Calculated density of states near the Fermi level and change in volume per atom for point defects in crystals that contain tin

Calculations with r2SCAN in the unnamed plane-wave code were carried out for 9 point defects in crystals that contain tin, and the resulting density of states near the Fermi level and change in volume per atom are tabulated below.

\begin{tabular}{lrrrr}
\hline
crystal & crystal structure & defect & DOS within 0.4 eV of the Fermi level (states/eV per atom) & change in volume (\%) \\
\hline
Nb3Sn & Pm-3n & Hf-doped, cell of 32 atoms & 1.1 & 0.612 \\
CdSnTe3 & R3m & 14.3\% Sb & 0.5 & 0.178 \\
Ni4AgAuSn4 & Pm & 12.5\% As & 0.4 & -1.595 \\
Au2PdSn3 & R-3c & Ni-doped, cell of 24 atoms & 0.4 & -1.185 \\
ZnNiSn2 & P-3m1 & 16.7\% Ag, −2\% biaxial strain in the (0001) plane & 0.4 & 1.285 \\
CuSn & NiAs type & Fe-doped, cell of 32 atoms & 0.3 & -0.029 \\
Ge2SnPb & Pmm2 & 25\% In & 0.2 & -0.740 \\
PtSn3P2 & P1 & 8.33\% Ge & 0.2 & 0.517 \\
Si3Ge3Sn2C2 & Cm & N-doped, cell of 30 atoms & 0.1 & 0.152 \\
\hline
\end{tabular}

No clear relation between the density of states near the Fermi level and the change in volume per atom is seen in this table.